### Computed band gap, density and formation energy of crystals of space group P1

Using the unnamed code with r2SCAN, we calculated the band gap, density and formation energy of 8 crystals of space group P1. Here are the numbers.

| crystal | band gap (eV) | density (g/cm³) | formation energy (eV/atom) |
|---|---|---|---|
| Si6GeSnC4 | 0.00 | 4.1 | 0.26 |
| PtPb3P2 | 0.00 | 9.5 | -0.08 |
| Zr4Se3S5 | 0.88 | 4.8 | -1.64 |
| Al2In2As3P | 1.42 | 4.5 | -0.51 |
| TaV3O10 | 2.14 | 5.4 | -2.59 |
| Si3SnSe7S | 2.27 | 4.0 | -0.50 |
| ScGa11Ge6O30 | 3.46 | 5.4 | -2.03 |
| SiO2 | 6.53 | 2.0 | -2.97 |

On the whole, the band gap goes down as the formation energy goes up: where the formation energy is higher, the band gap is mostly smaller. For Si3SnSe7S against Zr4Se3S5 it works the other way: the higher formation energy belongs to Si3SnSe7S (-0.50 eV/atom against -1.64 eV/atom), but the band gap of Si3SnSe7S is larger (2.27 eV against 0.88 eV).